# Calculated electronic permittivity, minimum direct gap and minimum optical phonon frequency for crystals of four elements

The table lists 13 crystals of four elements with their electronic permittivity, minimum direct gap and minimum optical phonon frequency. We calculated these values with PBE, using VASP.

\begin{tabular}{lrrr}
\hline
crystal & electronic relative permittivity & minimum direct gap (eV) & min. optical phonon at Γ (cm⁻¹) \\
\hline
BaBIF4 (F-43m) & 2.82 & 4.982 & 31.0 \\
Cs2LiInCl6 (Fm-3m) & 3.03 & 2.765 & 48.0 \\
Mg4SiSnO8 (F-43m) & 3.38 & 3.035 & 160.6 \\
LiMg6GaO8 (P4/mmm) & 3.43 & 2.897 & 136.7 \\
CsRbGa2S4 (C2) & 3.67 & 2.927 & 21.6 \\
Mg2Se3C2O3 (C2) & 3.84 & 2.260 & 35.1 \\
LiScN2O7 (C2) & 4.35 & 2.281 & -407.8 \\
BaHfAl2O6 (R32) & 4.65 & 3.179 & -233.8 \\
LaTiBiO6 (P312) & 5.60 & 1.797 & 66.1 \\
ZrTiPb2O6 (R3m) & 6.68 & 2.803 & -45.7 \\
KTi2BiO6 (P4/mmm) & 7.63 & 2.162 & -179.3 \\
ScAlInN3 (P-3m1) & 8.76 & 1.441 & 81.5 \\
LuYGaN3 (Imm2) & 9.49 & 1.544 & -192.5 \\
\hline
\end{tabular}

Crystals with a larger minimum direct gap tend to have a lower electronic permittivity. The trend is not strict. Compare BaHfAl2O6 with Cs2LiInCl6. The minimum direct gap is larger for BaHfAl2O6 (3.179 eV against 2.765 eV). The electronic permittivity is higher for BaHfAl2O6 (4.65 against 3.03). Cs2LiInCl6 and ZrTiPb2O6 nearly match in minimum direct gap (2.765 eV against 2.803 eV). In electronic permittivity they differ clearly (3.03 against 6.68). The mean electronic permittivity is 7.53 over the 3 crystals that contain nitrogen. It is 4.47 over the remaining crystals. Among these crystals, the electronic permittivity is highest for LuYGaN3 (9.49). It is lowest for BaBIF4 (2.82).

A negative phonon frequency in this table corresponds to an imaginary mode. This result implies that the crystal is not stable in the given structure.